### Calculated density, lattice parameter a, formation energy and band gap of crystals with the fluorite structure

Listed below are 8 crystals with the fluorite structure with their density, lattice parameter a, formation energy and band gap. These are calculated values, obtained with HSE06 in VASP.

| crystal | density (g/cm³) | a (Å) | formation energy (eV/atom) | band gap (eV) |
|---|---|---|---|---|
| SiO2 | 4.4 | 4.510 | −1.594 | 3.61 |
| SnO2 | 7.8 | 5.054 | −1.431 | 1.80 |
| ZrO2 | 6.3 | 5.072 | −3.601 | 5.03 |
| CoSi2 | 5.2 | 5.294 | −0.330 | 0.00 |
| CeO2 | 7.3 | 5.394 | −3.754 | 3.61 |
| CdBr2 | 5.4 | 6.950 | −0.746 | 1.39 |
| CaBr2 | 3.6 | 7.146 | −2.188 | 5.09 |
| BaBr2 | 4.3 | 7.723 | −2.517 | 5.73 |

The band gap is largest for BaBr2 and smallest for CoSi2, at 5.73 eV and 0.00 eV. Crystals with a higher formation energy tend, on the whole, to have a smaller band gap. For CaBr2 and CeO2 the tendency is reversed. The formation energy is −2.188 eV/atom for CaBr2 and −3.754 eV/atom for CeO2, while the band gap is 5.09 eV and 3.61 eV, so that the band gap of CaBr2 is larger despite its higher formation energy.